# Table of density of states near the Fermi level and work function for films that contain platinum

The table below lists the density of states near the Fermi level and work function of 11 films that contain platinum, all of which I calculated with PW91 in VASP 6.6.1. Before these calculations, I had relaxed the crystal structures with PBE.

| crystal | crystal structure | film | DOS within 0.2 eV of the Fermi level (states/eV per atom) | work function (eV) |
|---|---|---|---|---|
| ZnAl4Ga4Pt(010) | – | 12 Å, Al at the surface | 0.39 | 3.95 |
| ZnGa8Pt(010) | – | 12 Å, Ga at the surface | 0.39 | 4.06 |
| Pt6Si3GeSn2(100) | – | 8 Å, Sn at the surface | 0.36 | 4.34 |
| NiPtGe2(100) | Pmn2_1 | 7.3 Å | 0.51 | 4.66 |
| NiPtSiGe(010) | P2_1/m | 7.1 Å | 0.44 | 4.74 |
| Fe3Pt(111) | Cu3Au type | 8.6 Å | 1.25 | 4.87 |
| NiPtSi2(010) | Pmn2_1 | 16.2 Å | 0.41 | 4.93 |
| NiPtSi(11-20) | P3m1 | 7.8 Å | 0.56 | 5.00 |
| Pt2Ge(10-10) | P-62m | 5.9 Å | 0.49 | 5.05 |
| CuPt(10-10) | R-3m | 6.3 Å | 0.84 | 5.20 |
| AuPt(110) | – | 12 Å, Au at the surface | 0.93 | 5.56 |

Crystals with a higher density of states near the Fermi level mostly have a larger work function as well, though this is a tendency and not a strict rule. I noticed at least one case that does not fit. With 0.51 states/eV per atom, the density of states near the Fermi level of NiPtGe2(100) is higher than the 0.41 states/eV per atom of NiPtSi2(010), but the work function of NiPtGe2(100) is smaller, at 4.66 eV against 4.93 eV. I found the largest work function for AuPt(110), at 5.56 eV, while the smallest belongs to ZnAl4Ga4Pt(010), at 3.95 eV.